Calculated with vdW-DF2 in SIESTA, the band gap and electron affinity of 12 films that contain oxygen are collected in the table below. Before these calculations, all structures were relaxed using PBEsol.

```
crystal           crystal structure                     film  band gap (eV)  electron affinity (eV)
Sc2O3(0001)                    R-3c                    9.4 Å            4.1                     4.2
ZrHfO4(001)                  P2_1/c                   10.7 Å            3.4                     3.3
KIO3(010)                    P2_1/m                    9.6 Å            3.3                     3.2
Mg5ZnO6(100)                   C2/m                    6.3 Å            3.3                     2.0
LuVO4(001)                   I4_1/a                    5.5 Å            3.0                     4.7
MgGeO3(001)                    C2/c                   10.2 Å            2.4                     4.1
Mg2SiSnO6(100)                    –  10 Å, Sn at the surface            2.3                     4.4
Ga2O3(100)                     C2/m                   11.9 Å            2.1                     5.3
CdSnO3(0001)                    R-3                   15.0 Å            1.4                     5.2
In2Ge2O7(110)                  C2/m                    5.2 Å            1.4                     6.2
Pb2O3(010)                     Cmcm                   22.2 Å            1.0                     4.3
ZnCd2HgO4(11-20)               P3m1                    6.9 Å            0.8                     5.1
```

At the top of the electron affinity range sits In2Ge2O7(110) with 6.2 eV. At the bottom is Mg5ZnO6(100) with 2.0 eV. By and large, band gap decreases as electron affinity increases across these crystals. One exception: Ga2O3(100) has the larger electron affinity (5.3 eV against 4.3 eV for Pb2O3(010)), yet its band gap (2.1 eV) is larger than that of Pb2O3(010) (1.0 eV). Mean electron affinity: 3.5 eV for the 3 crystals that contain magnesium, 4.6 eV for all others.